Surface energy, work function, mean nearest-neighbour distance and density of states near the Fermi level of films that contain aluminium

Here you find calculated surface energy, work function, mean nearest-neighbour distance and density of states near the Fermi level for 15 films that contain aluminium. The method is PBE, and the program is VASP 6.6.1.

```
crystal         crystal structure    film  surface energy (J/m²)  work function (eV)  mean nearest-neighbour distance (Å)  DOS within 0.2 eV of the Fermi level (states/eV per atom)
NbAlRu2(110)               P4/mmm   4.4 Å                  2.197                4.55                               2.5795                                                      0.994
AlCo(110)               CsCl type  16.1 Å                  2.120                4.85                               2.4428                                                      0.494
TiAl6W(010)                  C2/m   5.7 Å                  1.831                4.38                               2.6671                                                      0.595
AlNiCu(100)                  Imm2   9.7 Å                  1.815                4.32                               2.4739                                                      0.501
Al2CuRu(110)                 Cmme   4.3 Å                  1.581                4.64                               2.4986                                                      0.521
TiAl2(001)               I4_1/amd  17.9 Å                  1.576                4.26                               2.7348                                                      0.452
TiAl(11-20)               WC type   7.2 Å                  1.514                3.38                               2.7470                                                      0.924
Al3NiPt(11-20)               P3m1   4.1 Å                  1.498                4.71                               2.4928                                                      0.523
Al2Cu3(001)                  C2/m  12.9 Å                  1.374                4.20                               2.5267                                                      0.309
Al3Pd2(0001)                P-3m1   5.2 Å                  1.350                4.45                               2.5705                                                      0.366
Sc2Al(11-20)             P6_3/mmc   7.3 Å                  1.284                3.80                               2.9056                                                      1.333
LaAl3Cu(100)                 I4mm   6.5 Å                  1.267                3.78                               2.6251                                                      0.637
Al7Cu(11-20)                 R-3m   4.3 Å                  1.004                4.23                               2.7134                                                      0.390
MnAlInCu(110)                P4mm   4.2 Å                  0.966                4.25                               2.5847                                                      0.654
Zn2Al5(100)                  C2/m  14.1 Å                  0.744                4.12                               2.7594                                                      0.378
```

Plot mean nearest-neighbour distance against density of states near the Fermi level for these crystals. The points show no clear pattern.